## Computed band gap, maximum zone-centre phonon frequency without LO shift and bulk modulus across crystals of four elements

For 14 crystals of four elements, the band gap, maximum zone-centre phonon frequency without LO shift and bulk modulus were calculated with r2SCAN using VASP. The results are given below.

```
crystal     structure  band gap (eV)  max. phonon at Γ, no LO shift (cm⁻¹)  bulk modulus (GPa)
AlInBiP          Pmm2           0.00                                   350                55.7
Ba2BiPO6        Fm-3m           3.12                                   740               152.4
CsMg4As2P      P4/mmm           1.70                                   326                31.4
AlBSbP           P3m1           0.87                                   657                92.6
Be4CdSe3S2      I-4m2           2.59                                   604                79.3
KMg4As2P       P4/mmm           1.54                                   328                30.7
InCdPS            R3m           1.15                                   316                64.8
Si2GeSnO8        Cmmm           3.40                                   893               269.8
Al4Bi2SbP        P3m1           0.00                                   411                54.2
GaInCu2O4       P-3m1           0.79                                   742               153.3
AlInSbP           R3m           0.51                                   415                60.8
Cu2HgSiSe4      I-42m           0.23                                   406                67.1
YScAlN3          P3m1           0.73                                   681               205.3
AlInSbN          P3m1           0.00                                   679                73.6
```

In most cases, a higher maximum zone-centre phonon frequency without LO shift goes with a higher bulk modulus. Al4Bi2SbP and InCdPS run against this tendency: Al4Bi2SbP has the higher maximum zone-centre phonon frequency without LO shift (411 cm⁻¹ against 316 cm⁻¹), yet its bulk modulus is lower (54.2 GPa against 64.8 GPa). The maximum zone-centre phonon frequency without LO shift of YScAlN3 (681 cm⁻¹) is close to that of AlInSbN (679 cm⁻¹), whereas the bulk modulus differs markedly, at 205.3 GPa and 73.6 GPa. At 893 cm⁻¹, the maximum zone-centre phonon frequency without LO shift of Si2GeSnO8 is the highest in the set. That of InCdPS, 316 cm⁻¹, is the lowest.